The mean nearest-neighbour distance and elastic constant C33 of 8 crystals that contain oxygen appear in the table that follows. They come from calculations with MACE-MPA-0, carried out in MACE 0.3.16. The mean atomic mass is simply worked out from the formula, and so stands apart from the calculated values.

```
crystal	mean nearest-neighbour distance (Å)	mean atomic mass (u)	C33 (GPa)
HfSi2SnO8 (I-4)	1.7436	40.1	255.4
Y2CrCoO6 (P-6m2)	2.0096	38.5	212.8
AuAsO2 (R-3m)	2.0970	76.0	181.1
MgCd2SnO4 (P3m1)	2.1499	54.0	163.0
NaBiO3 (R3c)	2.1621	56.0	114.4
Zn2SeO (P-4m2)	2.2028	56.4	88.8
Sr8Sb4H2O (I4/mmm)	2.7770	80.4	88.7
Au8SO3 (P-42m)	2.0961	138.0	80.5
```

As a general tendency, where the mean atomic mass is higher, the elastic constant C33 is lower. Compare AuAsO2 with NaBiO3. The mean atomic mass of AuAsO2 is higher (76.0 u against 56.0 u), while its elastic constant C33 is higher (181.1 GPa against 114.4 GPa).